Table: bulk modulus, Young's modulus and longitudinal speed of sound for crystals that contain nickel

Below are the bulk modulus, Young's modulus and longitudinal speed of sound of 18 crystals that contain nickel. None of these numbers comes from experiment. They were all calculated in MACE at the MACE-MPA-0 level.

| crystal | structure | bulk modulus (GPa) | Young's modulus (GPa) | longitudinal speed of sound (km/s) |
|---|---|---|---|---|
| NiPtMo | Imm2 | 281.61 | 320.44 | 5.67 |
| CoNiPtRu | Pmmm | 246.37 | 305.53 | 5.53 |
| CoNiB2 | P2_1/m | 254.12 | 302.59 | 7.48 |
| FeNi4Pt3 | I4/mmm | 223.73 | 236.60 | 4.97 |
| FeNi2 | Pmmm | 189.85 | 231.61 | 6.02 |
| FeNi | P4/mmm | 179.50 | 224.41 | 5.95 |
| CrFeNi2 | P4mm | 188.29 | 214.11 | 5.99 |
| Zr4CoNi3Si4 | Pm | 158.15 | 213.30 | 6.42 |
| NiIrSi2 | Pmc2_1 | 178.11 | 198.74 | 5.40 |
| NiCu2Ir | P3m1 | 194.46 | 193.06 | 4.83 |
| FeNiCuPd | Pmm2 | 168.89 | 185.82 | 5.34 |
| MnFe2Ni | P2/m | 129.35 | 185.20 | 5.27 |
| Ti2Al3Ni | Pmm2 | 130.63 | 170.19 | 7.09 |
| Ni3Cu4 | I4/mmm | 155.31 | 164.80 | 5.19 |
| Ni7Cu4PdSn4 | Pmmm | 142.13 | 154.36 | 4.82 |
| Al3CoNi | Imm2 | 124.23 | 141.92 | 6.27 |
| In2Ni3Au | P6/mmm | 102.87 | 105.13 | 4.01 |
| ZnNiSeS | Cm | 61.39 | 56.97 | 4.26 |

For NiPtMo the Young's modulus is 320.44 GPa. No crystal in the table goes above that. For ZnNiSeS it is 56.97 GPa, and none goes below. Now compare Young's modulus and bulk modulus. Crystals with a higher Young's modulus mostly have a higher bulk modulus as well. This is a tendency, not a strict rule. Not every pair follows the trend. For FeNi the Young's modulus is 224.41 GPa and the bulk modulus is 179.50 GPa. For NiCu2Ir they are 193.06 GPa and 194.46 GPa. So FeNi has the higher Young's modulus, but its bulk modulus is lower. The mean Young's modulus is 287.52 GPa for the 3 crystals that contain platinum. It is 182.81 GPa for the others in the table.